Change in volume per atom and distance to the site's neighbours for a set of point defects in crystals that contain aluminium

The table lists the change in volume per atom and distance to the site's neighbours of 18 point defects in crystals that contain aluminium, calculated with PET-OMat-S+D3(BJ) in UPET.

```
crystal     crystal structure                                                               defect  change in volume (%)  mean distance to neighbours (Å)
CaAl2O4                P2_1/m                                                              12.5% P                20.449                             2.48
Al2GaIn3N6                 Cm                                           As-doped, cell of 48 atoms                 3.039                             2.38
AlBP2                     R3m                                           Si-doped, cell of 28 atoms                 2.898                             2.30
Na3AlP2                  Ibam                                                             6.25% Te                 2.692                             2.81
Al2GaBP4                   Pm                                           Te-doped, cell of 32 atoms                 2.186                             2.29
AlGa3O6                    R3                                                              16.7% N                 2.160                             2.04
Al2SbAs                    Cm                                                             16.7% Ge                 0.955                             2.65
GaAlN2                   C222  Zn-doped, −1.5% biaxial strain in the (110) plane, cell of 32 atoms                 0.864                             2.01
ScAlGa2N4                  Pm                                           Hf-doped, cell of 32 atoms                 0.316                             2.04
AlGaAg2Te4                I-4                                           Si-doped, cell of 32 atoms                −0.241                             2.57
Al4AsP3                    Pm                                                             6.25% Ge                −0.275                             2.38
Al2GaAs3                 Imm2                                                               10% Si                −0.504                             2.40
Al2PN                    P3m1   Si-doped, −2% biaxial strain in the (0001) plane, cell of 36 atoms                −0.563                             1.81
AlGaInSb3                P3m1                                           Zn-doped, cell of 24 atoms                −0.623                             2.63
VAlC2                  P6_3mc                                           Si-doped, cell of 32 atoms                −0.742                             1.89
AlGaS3                    R-3                                                             12.5% Si                −0.807                             2.36
AlGaIn2N4                P3m1                                           Ge-doped, cell of 48 atoms                −1.105                             1.89
Al4SbAs2P                  Pm                                           Ge-doped, cell of 32 atoms                −1.276                             2.43
```

No clear relation between the change in volume per atom and the distance to the site's neighbours is apparent in this table. With 2.81 Å, the distance to the site's neighbours of Na3AlP2 with 6.25% Te is the largest in the set. With 1.81 Å, that of Si-doped Al2PN is the smallest. The mean distance to the site's neighbours is 2.03 Å over the 5 entries that contain nitrogen and 2.40 Å over all other entries.